For 16 crystals that contain arsenic, density and volume per atom were calculated with CHGNet 0.3.0 using the chgnet package and are tabulated below. The mean atomic mass column comes from the formula alone.

| crystal | structure | density (g/cm³) | volume per atom (Å³) | mean atomic mass (u) |
|---|---|---|---|---|
| Al3InAs4 | R3m | 4.13 | 24.900 | 61.9 |
| SrZn2As2 | P-3m1 | 5.24 | 23.316 | 73.6 |
| Al5GaSb2As4 | P1 | 4.07 | 25.440 | 62.3 |
| CaBe2As2 | P-3m1 | 3.89 | 17.750 | 41.6 |
| In2SbAs | P3m1 | 5.40 | 32.745 | 106.6 |
| BaCd2As2 | P-3m1 | 5.89 | 28.871 | 102.4 |
| Ga4SbAs3 | R3m | 5.15 | 25.221 | 78.2 |
| GaBAs2 | P3m1 | 5.28 | 18.104 | 57.6 |
| AlIn3As4 | P-43m | 4.99 | 27.924 | 83.9 |
| AlGaAsP | Pmc2_1 | 3.81 | 22.101 | 50.7 |
| Al3SbAs2 | P3m1 | 3.86 | 25.304 | 58.8 |
| GaIn3As2P2 | Amm2 | 4.93 | 26.335 | 78.2 |
| Al5InAs6 | P3m1 | 3.96 | 24.460 | 58.3 |
| In2AsN | P-4m2 | 5.95 | 22.224 | 79.6 |
| Ga8As5P3 | P2 | 4.73 | 22.507 | 64.1 |
| GaInSbAs | P3m1 | 5.31 | 29.823 | 95.3 |

Density and mean atomic mass tend to rise together. The trend does not hold for GaBAs2 and Ga8As5P3. GaBAs2 has the higher density, 5.28 g/cm³ against 4.73 g/cm³, but its mean atomic mass is lower, 57.6 u against 64.1 u.

Although its atoms are heavier, Ga8As5P3 is the less dense of the two. Its volume per atom, 22.507 Å³ against 18.104 Å³ for GaBAs2, accounts for this. For GaBAs2 the density is 5.28 g/cm³ and the mean atomic mass 57.6 u, for GaInSbAs they are 5.31 g/cm³ and 95.3 u. Similar density, clearly different mean atomic mass.